# Table of crystals that contain cadmium with band gaps

We calculate band gaps for 9 crystals that contain cadmium with PBE0@PBE, running GPAW 26.7.0, and list the results below. We take structures that were relaxed beforehand with r2SCAN, not with the method of these calculations. We take the mean atomic mass from the formula, not from the calculations.

\begin{tabular}{lrrr}
\hline
crystal & structure & band gap (eV) & mean atomic mass (u) \\
\hline
CdPb3S4 & Pmmm & 1.21 & 107.8 \\
Cd5Hg3SeS7 & P3m1 & 1.60 & 91.7 \\
Cd3Se2S & P3m1 & 2.18 & 87.9 \\
ZnCdSe2 & Cm & 2.40 & 83.9 \\
Cd3HgS4 & Cm & 2.36 & 83.3 \\
CdGe2SnN4 & Cm & 1.38 & 54.1 \\
HfCdMoO6 & P312 & 4.56 & 53.6 \\
CdSi2SnO7 & C2 & 5.38 & 36.3 \\
MgZn2CdSi2O8 & C2 & 5.16 & 32.3 \\
\hline
\end{tabular}

The mean atomic mass and the band gap tend to move in opposite directions: a higher mean atomic mass usually comes with a smaller band gap. Not every pair follows the pattern. For Cd3Se2S and CdGe2SnN4, the mean atomic masses are 87.9 u and 54.1 u, so Cd3Se2S has the higher mean atomic mass, yet the band gaps are 2.18 eV and 1.38 eV, and the band gap of Cd3Se2S is the larger one. Averaged over the 3 crystals that contain oxygen, the band gap is 5.03 eV, against 1.85 eV for the rest. The mean atomic mass hardly separates CdGe2SnN4 (54.1 u) from HfCdMoO6 (53.6 u). The band gap does, with 1.38 eV against 4.56 eV.